For 12 films with (10-10) faces that contain tellurium, the ionisation energy, band gap and electron affinity were calculated with PBE, using GPAW. The results are collected in the following table.

| crystal | crystal structure | film | ionisation energy (eV) | band gap (eV) | electron affinity (eV) |
|---|---|---|---|---|---|
| Zn3Cd3TeSe3S2(10-10) | P31m | 12.6 Å | 5.690 | 1.518 | 4.2 |
| Zn3TeS2(10-10) | – | 10 Å, Te at the surface | 4.438 | 0.834 | 3.6 |
| Cd6TeSe2S3(10-10) | P31m | 13.0 Å | 5.678 | 1.262 | 4.4 |
| Zn3Te2S(10-10) | – | 11 Å, S at the surface | 5.485 | 1.251 | 4.2 |
| Zn3Te2O(10-10) | – | 11 Å, O at the surface | 5.139 | 0.600 | 4.5 |
| CdTe(10-10) | wurtzite | 16.2 Å | 5.306 | 1.065 | 4.2 |
| ZnTe(10-10) | – | 11 Å, Te at the surface | 5.224 | 1.573 | 3.7 |
| Ge2TeSe(10-10) | – | 7 Å, Se at the surface | 4.660 | 0.160 | 4.5 |
| TlBiTe2(10-10) | R-3m | 6.6 Å | 4.432 | 0.145 | 4.3 |
| MgTe(10-10) | wurtzite | 8.0 Å | 5.837 | 2.502 | 3.3 |
| Mg3Te2Se(10-10) | P6_3mc | 3.9 Å | 5.691 | 2.656 | 3.0 |
| Mg3Te2S(10-10) | – | 12 Å, S at the surface | 5.679 | 2.317 | 3.4 |

The band gap and the electron affinity largely ran against each other: a larger band gap usually came with a smaller electron affinity. An exception was found in Zn3Cd3TeSe3S2(10-10) and Zn3TeS2(10-10). Although the band gap was larger for Zn3Cd3TeSe3S2(10-10) (1.518 eV) than for Zn3TeS2(10-10) (0.834 eV), the electron affinity of Zn3Cd3TeSe3S2(10-10) was larger: 4.2 eV against 3.6 eV. Splitting the table into the 3 crystals that contain magnesium and the rest gave mean values of the electron affinity of 3.2 eV and 4.2 eV, respectively.